Results for crystals of the CsCl type: density of states near the Fermi level and Fermi velocity

The calculations used PBE as implemented in FLEUR. They were carried out for 10 crystals of the CsCl type. The table gives the resulting density of states near the Fermi level and Fermi velocity. The geometries come from a prior relaxation with PBEsol. The mean atomic mass is not a result of the calculations. It follows from the formula.

| crystal | mean atomic mass (u) | DOS within 0.2 eV of the Fermi level (states/eV per atom) | mean Fermi velocity (×10⁵ m/s) |
|---|---|---|---|
| ErZn | 116.32 | 7.97 | 0.468 |
| GaCo | 64.33 | 0.58 | 2.614 |
| MnCo | 56.94 | 0.87 | 3.037 |
| AuIr | 194.59 | 1.56 | 3.664 |
| FeRu | 78.46 | 1.27 | 4.045 |
| ZnNi | 62.04 | 0.57 | 4.516 |
| TaNb | 136.93 | 1.45 | 5.426 |
| CaTl | 122.23 | 0.49 | 9.065 |
| InPt | 154.95 | 0.37 | 9.958 |
| LiPb | 107.07 | 0.34 | 13.999 |

In most pairs of crystals, the one with the higher Fermi velocity has the lower density of states near the Fermi level. TaNb and GaCo go against this tendency. TaNb has the higher Fermi velocity, 5.426 ×10⁵ m/s against 2.614 ×10⁵ m/s. Yet its density of states near the Fermi level is higher, 1.45 states/eV per atom against 0.58 states/eV per atom. Sorted by Fermi velocity, the table starts with ErZn at 0.468 ×10⁵ m/s. It ends with LiPb at 13.999 ×10⁵ m/s.